This exercise uses calculated data for 11 crystals of four elements. The table gives formation energy and mean nearest-neighbour distance, obtained with PBE in VASP. Note on the mass column: it comes from the formula alone, not from the calculations.

| crystal | structure | formation energy (eV/atom) | mean atomic mass (u) | mean nearest-neighbour distance (Å) |
|---|---|---|---|---|
| Ce2AlGaO6 | R-3 | −2.883 | 47.29 | 2.024 |
| TaSn2SbO6 | I4/m | −1.604 | 63.61 | 2.148 |
| Sr2HfRuO6 | P4/mmm | −2.571 | 55.08 | 2.174 |
| NbSi3Ge2C2 | Cmm2 | 0.281 | 43.31 | 2.055 |
| MgZn2CdO4 | Cm | −1.609 | 41.43 | 2.021 |
| LuSbN2F2 | P-4m2 | −1.561 | 60.46 | 2.108 |
| RbCd2AsTe | I-4m2 | −0.347 | 102.56 | 2.892 |
| HfTaSiGe | Pmm2 | −0.276 | 115.04 | 2.668 |
| TiTa2RuO8 | P2/m | −2.414 | 53.24 | 1.982 |
| AlGa5Sb3P3 | Cm | −0.257 | 69.48 | 2.466 |
| CoNi2WSi8 | P4mm | −0.263 | 48.74 | 2.339 |

Compare any two crystals in the table. In most cases, the one with the larger mean nearest-neighbour distance also has the higher mean atomic mass. NbSi3Ge2C2 and TiTa2RuO8 run against this tendency. Although NbSi3Ge2C2 has the larger mean nearest-neighbour distance (2.055 Å, compared with 1.982 Å for TiTa2RuO8), its mean atomic mass of 43.31 u is lower than the 53.24 u of TiTa2RuO8. Likewise, CoNi2WSi8 does not follow the tendency when set beside LuSbN2F2. Its mean nearest-neighbour distance of 2.339 Å is larger than the 2.108 Å of LuSbN2F2. Its mean atomic mass of 48.74 u is nevertheless lower than the 60.46 u of LuSbN2F2. The mean nearest-neighbour distance ranges from 1.982 Å for TiTa2RuO8 to 2.892 Å for RbCd2AsTe. So RbCd2AsTe has the largest value, and TiTa2RuO8 has the smallest.